## Crystals that contain carbon: density and density of states near the Fermi level

The table below lists the density and density of states near the Fermi level of 17 crystals that contain carbon, as calculated with PBEsol in CP2K 2026.2.

```
crystal,density (g/cm³),DOS within 0.2 eV of the Fermi level (states/eV per atom)
WSi4C5 (R3m),5.447,0.17
SiSn2C (Cm),5.450,0.20
Si2Sn3C3 (P3m1),5.272,0.26
HfTaC2 (P4/mmm),13.860,0.26
HfTa2NbC4 (Pmm2),12.655,0.31
Si2Pb3C3 (P3m1),7.653,0.32
HfTi2CN2 (Immm),8.427,0.32
Zr2Ti2CN3 (R-3m),6.353,0.33
ZrVC2 (P-6m2),5.367,0.35
Nb4BCS2 (P-3m1),6.918,0.41
Ge2SnPb5C2 (R3m),8.493,0.45
ZrVC2 (P4/mmm),6.308,0.46
Ca2AuC (Cmcm),5.858,0.62
HfNbC (R3m),10.575,0.63
AlMoC (P31m),6.241,0.65
In2Ni6C (Fm-3m),9.288,0.67
VMoC (I-4m2),7.567,0.70
```

No consistent relation between the density and the density of states near the Fermi level can be seen in these data. A similar density does not imply a similar density of states near the Fermi level: Zr2Ti2CN3 and AlMoC, at 6.353 g/cm³ and 6.241 g/cm³, have density of states near the Fermi level values of 0.33 states/eV per atom and 0.65 states/eV per atom. Averaged over the 4 crystals that contain hafnium, the density is 11.379 g/cm³. For the others it is 6.632 g/cm³.